## Point defects in crystals that contain nickel: calculated change in volume per atom, density of states near the Fermi level and distance to the site's neighbours

The table below collects the calculated change in volume per atom, density of states near the Fermi level and distance to the site's neighbours of 7 point defects in crystals that contain nickel, obtained with r2SCAN in the unnamed code.

```
crystal    crystal structure                                              defect  change in volume (%)  DOS within 0.4 eV of the Fermi level (states/eV per atom)  mean distance to neighbours (Å)
Co2NiSi6               P-3m1                                            4.17% As                 0.838                                                      0.220                           2.3286
ZnNiSn2                P-3m1      25% Ag, −2% biaxial strain in the (0001) plane                 1.955                                                      0.373                           2.7943
NiCu3                  Fm-3m                          Mn-doped, cell of 32 atoms                 1.312                                                      0.462                           2.4944
ThNi2Ge2              I4/mmm  5.56% Sb, +0.75% biaxial strain in the (001) plane                 0.787                                                      0.602                           2.5915
Mn2Fe3Ni7               Fmmm                                            4.76% Ag                 1.806                                                      0.609                           2.6311
Ni3Se4                  C2/m                                             6.25% S                −0.949                                                      0.611                           2.3861
Ti3Al2Ni3                 Pm                                            16.7% Cu                 1.337                                                      0.882                           2.7990
```

Across the table, the distance to the site's neighbours is largest for Ti3Al2Ni3 with 16.7% Cu (2.7990 Å) and smallest for Co2NiSi6 with 4.17% As (2.3286 Å). A larger distance to the site's neighbours is, for the most part, accompanied by a larger change in volume per atom. Against this tendency, ThNi2Ge2 with 5.56% Sb has a larger distance to the site's neighbours than Co2NiSi6 with 4.17% As (2.5915 Å against 2.3286 Å) but a smaller change in volume per atom (0.787 % against 0.838 %).